# Calculated longitudinal speed of sound and maximum zone-centre phonon frequency without LO shift of crystals of space group Pmn2_1

Calculated longitudinal speed of sound and maximum zone-centre phonon frequency without LO shift are given below for 11 crystals of space group Pmn2_1. All values were obtained with SevenNet-l3i5 using SevenNet 0.13.0.

| crystal | longitudinal speed of sound (km/s) | max. phonon at Γ, no LO shift (cm⁻¹) |
|---|---|---|
| InNi2Bi | 3.6 | 199 |
| GaAlSb2 | 3.5 | 277 |
| GaAgHg2S4 | 3.5 | 314 |
| Ni2SiGe | 5.6 | 350 |
| Ir2SiGe | 4.2 | 389 |
| ZrNiSi2 | 5.6 | 415 |
| TiMoSi2 | 6.7 | 421 |
| TiSiO4 | 9.8 | 857 |
| Cu2HgSiO4 | 4.4 | 886 |
| YTaO4 | 5.5 | 932 |
| ScTaO4 | 5.9 | 954 |

Ni2SiGe and YTaO4 are well matched in longitudinal speed of sound (5.6 km/s, 5.5 km/s) yet far apart in maximum zone-centre phonon frequency without LO shift (350 cm⁻¹, 932 cm⁻¹). As a rule, though not always, a higher longitudinal speed of sound comes with a higher maximum zone-centre phonon frequency without LO shift. The tendency does not hold for TiMoSi2 and YTaO4. Although TiMoSi2 has a higher longitudinal speed of sound (6.7 km/s, against 5.5 km/s for YTaO4), its maximum zone-centre phonon frequency without LO shift of 421 cm⁻¹ is lower than the 932 cm⁻¹ of YTaO4. Crystals that contain oxygen, of which there are 4, have a mean longitudinal speed of sound of 6.4 km/s. The rest average 4.7 km/s.